Point defects in crystals that contain aluminium and their calculated outward shift of the neighbours, defect formation energy and maximum shift of a host atom

We computed the outward shift of the neighbours, defect formation energy and maximum shift of a host atom of 13 point defects in crystals that contain aluminium with PET-OMat-S+D3(BJ) in UPET 0.3.1. The values are listed below.

| crystal | crystal structure | defect | mean outward shift of neighbours (Å) | defect formation energy (eV) | max. shift of a host atom (Å) |
|---|---|---|---|---|---|
| Al2CS | R3m | Al vacancy (4-fold site), −2% biaxial strain in the (0001) plane, cell of 27 atoms | 0.372 | 3.981 | 0.372 |
| GaAlN2 | P-4m2 | Ga vacancy, cell of 31 atoms | 0.148 | 7.794 | 0.148 |
| Al3In2As5 | R3m | In-on-Al antisite (site 2 of 3), cell of 30 atoms | 0.143 | 0.419 | 0.164 |
| Al2GaInN4 | P-42m | N-on-Al antisite, cell of 32 atoms | 0.091 | 8.637 | 0.346 |
| Al2InN3 | Cm | N vacancy (site 1 of 6), cell of 35 atoms | 0.049 | 2.299 | 0.498 |
| AlGaInP3 | C2 | Ga-on-Al antisite (site 1 of 2), cell of 36 atoms | 0.005 | 0.376 | 0.008 |
| GaAlAs2 | P-4m2 | Al-on-Ga antisite, cell of 32 atoms | −0.008 | −0.240 | 0.008 |
| Al5GaN6 | P3m1 | N vacancy (site 6 of 6), cell of 47 atoms | −0.008 | 4.782 | 0.025 |
| TiAlIrRu | P4mm | Ru-on-Ir antisite, cell of 32 atoms | −0.008 | 0.258 | 0.019 |
| Sc2AlInN4 | P2/m | Al-on-Sc antisite (site 2 of 2), cell of 32 atoms | −0.086 | 1.624 | 0.097 |
| LiAlS2 | P3m1 | Li vacancy, cell of 35 atoms | −0.195 | 3.349 | 0.204 |
| Al3Ga3AsP5 | P3m1 | P vacancy (site 3 of 5), cell of 35 atoms | −0.203 | 3.754 | 0.256 |
| AlGa5As6 | P3m1 | As vacancy (site 3 of 6), cell of 47 atoms | −0.228 | 2.941 | 0.614 |

We find no clear connection between the defect formation energy and the outward shift of the neighbours for these crystals. The largest outward shift of the neighbours in the table belongs to the Al vacancy in Al2CS, with 0.372 Å, and the smallest outward shift of the neighbours to the As vacancy in AlGa5As6, with −0.228 Å. The energies listed are for neutral defects, where atoms are exchanged with the pure elements.